Computed band gap and effective electron mass for crystals of four elements

For 6 crystals of four elements, the table lists the band gap and effective electron mass as computed with vdW-DF-cx. I ran all calculations in SIESTA.

```
crystal       structure  band gap (eV)  electron mass (mₑ)
NaTl2RhF6         Fm-3m            1.7                0.97
La2AlInO6           R-3            4.0                0.64
AlInPCl             R3m            0.5                0.37
Hf2TiSi3C6         P31m            1.1                0.33
Zn4TeSe2S          Pmm2            1.2                0.11
Ga6In2Te3Se5       P3m1            0.3                0.07
```

Crystals with a larger band gap tend to have a larger effective electron mass as well. Compare Zn4TeSe2S and AlInPCl. The band gap of Zn4TeSe2S is larger (1.2 eV against 0.5 eV), but its effective electron mass is smaller (0.11 mₑ against 0.37 mₑ), contrary to the tendency. Of all entries, La2AlInO6 has the largest band gap (4.0 eV) and Ga6In2Te3Se5 the smallest (0.3 eV).